**Calculated volume per atom and density of crystals that contain lead**

For 11 crystals that contain lead, the volume per atom and density were calculated with PBE in CP2K and are given below.

| crystal | volume per atom (Å³) | density (g/cm³) |
|---|---|---|
| ScNbPb2O6 (Pmm2) | 14.42 | 7.46 |
| CaRu2PbO6 (Imm2) | 12.35 | 7.33 |
| Pb6SeS5 (P-3m1) | 28.00 | 7.33 |
| PbCl2 (Pnma) | 28.22 | 5.45 |
| ZrPbSbN (P3m1) | 24.68 | 7.30 |
| SnPbSe2 (Pmm2) | 29.34 | 6.85 |
| HgPb2TeS2 (I4mm) | 29.95 | 7.46 |
| ZrPbSe3 (P4mm) | 31.85 | 5.58 |
| TaPbS2 (P6_3/mmc) | 22.24 | 8.44 |
| Si3Pb3N8 (Pm) | 14.53 | 6.68 |
| Pb2TeSe (Cm) | 34.51 | 7.47 |

TaPbS2 has the highest density in the table (8.44 g/cm³), and PbCl2 has the lowest density (5.45 g/cm³). No systematic dependence of the density on the volume per atom is apparent. The density follows from the mean atomic mass (u) over the volume per atom (Å³), times 1.6605 for g/cm³. The volume per atom of Pb6SeS5 (28.00 Å³) is close to that of PbCl2 (28.22 Å³). Their densities, 7.33 g/cm³ and 5.45 g/cm³, are not. Crystals that contain sulfur, 3 in total, average 7.74 g/cm³ in density. The remaining crystals average 6.76 g/cm³.